### Calculated formation energy, shear modulus and band gap for crystals that contain aluminium

The table below covers 9 crystals that contain aluminium. Its columns give the formation energy, shear modulus and band gap. None of these values was measured. They come from PBE calculations in GPAW. Mean atomic mass comes straight from the chemical formula, not from the calculations.

\begin{tabular}{lrrrr}
\hline
crystal & mean atomic mass (u) & formation energy (eV/atom) & shear modulus (GPa) & band gap (eV) \\
\hline
AlGaH6 (Imma) & 12.84 & 0.14 & 30.11 & 1.11 \\
Al3Cu (Cu3Au type) & 36.12 & -0.05 & 35.03 & 0.00 \\
Al4As3P (Pm) & 45.46 & -0.25 & 36.99 & 0.28 \\
AlCoCu (half-Heusler) & 49.82 & 0.23 & 3.52 & 0.00 \\
Al2CoRu (Heusler) & 53.49 & -0.62 & 110.76 & 0.00 \\
Mn3Zn2Al (P4/mmm) & 53.76 & -0.04 & 60.93 & 0.00 \\
AlCu3 (Cu3Au type) & 54.41 & -0.18 & 44.78 & 0.00 \\
AlNi2Mo (Heusler) & 60.08 & -0.20 & 41.20 & 0.00 \\
LaAl2 (cubic Laves) & 64.29 & -0.50 & 46.77 & 0.00 \\
\hline
\end{tabular}

- Al2CoRu has the highest shear modulus in the table, at 110.76 GPa. AlCoCu has the lowest shear modulus, at 3.52 GPa.
- In most cases a higher shear modulus goes with a lower formation energy.
- Compare Mn3Zn2Al with Al4As3P. The shear modulus is 60.93 GPa for Mn3Zn2Al and 36.99 GPa for Al4As3P. By the tendency, you would expect the opposite of what we find: the formation energy of Mn3Zn2Al is higher, -0.04 eV/atom against -0.25 eV/atom.
- The 3 crystals that contain copper have a mean shear modulus of 27.78 GPa. For the others the mean is 54.46 GPa.